## Calculated formation energy and mean nearest-neighbour distance for crystals of space group Pm

For each of 10 crystals of space group Pm, the formation energy and mean nearest-neighbour distance were calculated with r2SCAN, using VASP, and are entered in the table.

| crystal | formation energy (eV/atom) | mean nearest-neighbour distance (Å) |
|---|---|---|
| NiAg11Sn3Sb | 0.0508 | 2.8548 |
| AlGaTl4Sb6 | -0.0035 | 2.7662 |
| AlGaIn3Sb5 | -0.2232 | 2.7252 |
| In3AgSbAsSe2 | -0.3963 | 2.6635 |
| Mg3Cd3Te4S2 | -0.8946 | 2.6454 |
| TiTaSi2 | -0.3740 | 2.5713 |
| PtIrSiGe | -0.6163 | 2.4375 |
| TaNb3P2N2 | -1.0593 | 2.1997 |
| HfMoN | -0.9357 | 2.1300 |
| K2NaTaNb2O9 | -2.8499 | 2.0662 |

NiAg11Sn3Sb has the highest formation energy, at 0.0508 eV/atom. K2NaTaNb2O9 has the lowest, at -2.8499 eV/atom. Where the formation energy is higher, the mean nearest-neighbour distance tends to be larger as well. Compare TiTaSi2 with In3AgSbAsSe2: TiTaSi2 has the higher formation energy (-0.3740 eV/atom against -0.3963 eV/atom) but the smaller mean nearest-neighbour distance (2.5713 Å against 2.6635 Å). Mean formation energy: -1.4277 eV/atom for the 3 crystals that contain tantalum, -0.4313 eV/atom for the rest.